The following table contains the band gap and electron affinity of 9 films that contain scandium. None of the values are measured. They were obtained from calculations with PBE in CP2K 2026.2. The atomic positions and cell shapes were optimized in advance with another method, PBEsol.

| crystal | crystal structure | film | band gap (eV) | electron affinity (eV) |
|---|---|---|---|---|
| Sc2AlGa3N6(10-10) | P31m | 9.9 Å | 2.050 | 2.13 |
| ScAlN2(110) | P4/mmm | 4.3 Å | 1.123 | 2.42 |
| YSc2InN4(100) | I-4m2 | 4.6 Å | 0.996 | 2.56 |
| YSc3InN5(110) | I4mm | 6.9 Å | 0.892 | 2.63 |
| Li2ScInO4(100) | I-4m2 | 6.4 Å | 2.613 | 2.72 |
| ScN(001) | rock salt | 4.5 Å | 0.471 | 2.83 |
| LuScNi2Sb2(11-20) | R3m | 4.3 Å | 0.325 | 3.23 |
| Sc2InN3(10-10) | P-3m1 | 11.1 Å | 0.300 | 3.42 |
| Sc2GeTe2Se2(010) | Imm2 | 5.7 Å | 0.765 | 4.18 |

The electron affinity ranges from 2.13 eV for Sc2AlGa3N6(10-10) to 4.18 eV for Sc2GeTe2Se2(010). In general, the electron affinity is smaller where the band gap is larger, with some exceptions. The comparison of Li2ScInO4(100) with ScAlN2(110) runs against this pattern. Although Li2ScInO4(100) has a larger band gap (2.613 eV versus 1.123 eV), its electron affinity of 2.72 eV is larger than that of ScAlN2(110) (2.42 eV). The mean electron affinity is 2.67 eV among the 6 crystals that contain nitrogen and 3.38 eV among those that do not.